### Computed minimum direct gap and ionisation energy for a set of films with (010) faces that contain selenium

Calculations with HSE06 in the unnamed code provide the minimum direct gap and ionisation energy of 12 films with (010) faces that contain selenium, which are set out in the table below.

| crystal | crystal structure | film | minimum direct gap (eV) | ionisation energy (eV) |
|---|---|---|---|---|
| Mg2CdSeS2(010) | Cmc2_1 | 7.1 Å | 3.500 | 6.8 |
| Mg2CdSe3(010) | Cc | 6.3 Å | 3.197 | 6.5 |
| Mg2Cd3Te3Se2(010) | Cm | 4.5 Å | 3.154 | 6.3 |
| ZnGaAgSe3(010) | Cm | 8.0 Å | 2.486 | 6.2 |
| Zn4CdTeSe4(010) | Imm2 | 4.1 Å | 2.382 | 5.5 |
| InCdAgSe3(010) | Cm | 4.3 Å | 2.358 | 6.0 |
| Mg6Se5S(010) | C2/m | 11.5 Å | 2.147 | 5.6 |
| SrAgBiSe3(010) | P2_1/m | 6.3 Å | 1.639 | 5.2 |
| Cd4HgTe4Se(010) | Imm2 | 11.4 Å | 1.523 | 5.7 |
| MgSn2Pb2Se5(010) | Imm2 | 12.0 Å | 1.361 | 4.5 |
| Pb7Se2S5(010) | C2/m | 8.5 Å | 1.079 | 4.7 |
| Ag2SnTe2Se(010) | Cmc2_1 | 20.1 Å | 0.869 | 5.4 |

On the whole, crystals with a larger minimum direct gap also tend to have a higher ionisation energy, although the tendency is not without exceptions. An exception can be seen in Zn4CdTeSe4(010) compared with Cd4HgTe4Se(010), since Zn4CdTeSe4(010) has a larger minimum direct gap (2.382 eV as opposed to 1.523 eV) but a lower ionisation energy (5.5 eV as opposed to 5.7 eV).

The highest ionisation energy in the table is found for Mg2CdSeS2(010), namely 6.8 eV, and the lowest for MgSn2Pb2Se5(010), namely 4.5 eV. The mean ionisation energy is 6.1 eV among the 6 crystals that contain cadmium and 5.3 eV among those that do not.